Mean nearest-neighbour distance, formation energy and density of crystals of space group P6/mmm: calculated values

Using UPET and PET-OMAD-S, we determined the mean nearest-neighbour distance, formation energy and density of 9 crystals of space group P6/mmm. The table summarizes these results. The mean atomic mass was not a result of the calculations but followed from the chemical formula.

| crystal | mean nearest-neighbour distance (Å) | formation energy (eV/atom) | density (g/cm³) | mean atomic mass (u) |
|---|---|---|---|---|
| RbAu5 | 2.8607 | -0.143 | 14.0 | 178 |
| AgBi2 | 3.1521 | 0.220 | 10.7 | 175 |
| KYAu10 | 2.8400 | -0.253 | 14.4 | 175 |
| LaLuIr6B4 | 2.3559 | -0.622 | 15.6 | 126 |
| YV6Sn6 | 2.7713 | -0.293 | 7.9 | 85 |
| LaYRu6B4 | 2.3093 | -0.423 | 9.3 | 73 |
| SrZn3Cu2 | 2.6376 | -0.174 | 6.8 | 68 |
| YH2Cl | 2.2976 | -1.142 | 3.2 | 32 |
| TiNbB4 | 1.9736 | -0.973 | 5.8 | 31 |

The largest mean nearest-neighbour distance in the table was found for AgBi2, at 3.1521 Å, and the smallest for TiNbB4, at 1.9736 Å. A larger mean nearest-neighbour distance was, as a rule, accompanied by a higher formation energy.

Against this tendency, the mean nearest-neighbour distance of KYAu10 (2.8400 Å) exceeded that of SrZn3Cu2 (2.6376 Å), while the formation energy of KYAu10, at -0.253 eV/atom, was lower than that of SrZn3Cu2, at -0.174 eV/atom. The crystals LaYRu6B4 and YH2Cl had nearly the same mean nearest-neighbour distance (2.3093 Å and 2.2976 Å) but clearly different values of formation energy (-0.423 eV/atom and -1.142 eV/atom).